# Calculated ionisation energy, electron affinity and minimum direct gap of films that contain oxygen

The ionisation energy, electron affinity and minimum direct gap given here for 19 films that contain oxygen were obtained by calculation, with RPBE as the method and GPAW as the code. The structures used here were relaxed beforehand with PBEsol, a separate method from the one used for the properties.

| crystal | crystal structure | film | ionisation energy (eV) | electron affinity (eV) | minimum direct gap (eV) |
|---|---|---|---|---|---|
| GeO2(001) | Pbcn | 4.8 Å | 8.154 | 4.6 | 3.566 |
| SiO2(0001) | P3_221 | 5.4 Å | 7.902 | 4.2 | 3.808 |
| GeSnO4(100) | Cmmm | 9.7 Å | 7.483 | 6.9 | 0.628 |
| ZrO2(100) | – | 8 Å, O at the surface | 7.191 | 3.5 | 3.722 |
| Ti2SO3(001) | – | 9 Å, S at the surface | 7.050 | 5.1 | 2.139 |
| Al3GaO6(100) | – | 12 Å, Ga at the surface | 6.976 | 3.1 | 3.957 |
| SnO2(0001) | P3_121 | 10.4 Å | 6.973 | 5.1 | 1.865 |
| AlGa3O6(100) | – | 12 Å, Al at the surface | 6.726 | 4.1 | 2.602 |
| AgIO4(100) | I-42m | 5.2 Å | 6.725 | 5.6 | 1.306 |
| TaNO(100) | C2/m | 18.6 Å | 6.724 | 4.6 | 2.169 |
| Ti2SeO3(001) | – | 9 Å, Se at the surface | 6.491 | 4.9 | 1.843 |
| Al2O3(0001) | R-3c | 17.4 Å | 6.386 | 1.5 | 4.873 |
| Zr3Se2O4(100) | – | 8 Å, Se at the surface | 6.306 | 4.4 | 2.086 |
| LiTaO3(11-20) | R3c | 5.1 Å | 6.135 | 2.3 | 3.825 |
| TiSiO4(001) | P2_1 | 4.8 Å | 5.814 | 4.9 | 0.891 |
| HfO2(100) | P4_2/nmc | 7.1 Å | 5.581 | 1.8 | 3.857 |
| Ta2O5(010) | Pmmn | 19.5 Å | 5.461 | 4.7 | 1.750 |
| ZrSO(001) | P2_13 | 5.7 Å | 5.434 | 3.1 | 2.445 |
| Li2GeO3(110) | Cmc2_1 | 4.8 Å | 5.407 | 2.0 | 3.377 |

As a broad tendency, the crystals with a larger minimum direct gap are the ones with a smaller electron affinity, though not in every case. One exception is SiO2(0001) compared with ZrSO(001). Although the minimum direct gap of SiO2(0001) is larger, at 3.808 eV against 2.445 eV, its electron affinity of 4.2 eV is larger than the 3.1 eV of ZrSO(001). The tendency is broken by Ti2SO3(001) and Ta2O5(010) as well, since Ti2SO3(001) has the larger minimum direct gap (2.139 eV against 1.750 eV) while its electron affinity, 5.1 eV, is larger than the 4.7 eV of Ta2O5(010). For the 3 entries that contain aluminium, the minimum direct gap averages 3.811 eV, compared with 2.455 eV for all other entries.